r2SCAN+D3(BJ) calculations with GPAW 26.7.0 were performed for 9 sheets that contain sulfur, and the resulting electron affinity, band gap and energy above the bulk are given in the table.

| crystal | form | electron affinity (eV) | band gap (eV) | energy above the bulk (J/m²) |
|---|---|---|---|---|
| Sb2S3 | 2 layers | 4.1 | 1.6 | 0.468 |
| WS3 | 2 layers | 4.8 | 1.2 | 0.366 |
| Hf2TiS6 | 2 layers | 5.6 | 0.8 | 0.363 |
| As2S3 | 2 layers | 3.8 | 2.3 | 0.324 |
| ZrSn3S8 | 2 layers | 5.9 | 1.1 | 0.315 |
| Bi2S3 | 2 layers | 5.2 | 1.1 | 0.298 |
| SnS2 | single layer | 5.1 | 2.0 | 0.279 |
| NbSeSBr2 | 2 layers | 4.4 | 1.3 | 0.273 |
| Nb2S5 | single layer | 5.8 | 1.1 | 0.251 |

- A broad inverse correlation between band gap and electron affinity is observed, with a larger band gap mostly going together with a smaller electron affinity.
- One counterexample is found in ZrSn3S8, whose band gap is larger than that of Hf2TiS6 (1.1 eV against 0.8 eV) while its electron affinity is larger (5.9 eV against 5.6 eV).
- The upper end of the electron affinity range is occupied by ZrSn3S8 (5.9 eV) and the lower end by As2S3 (3.8 eV).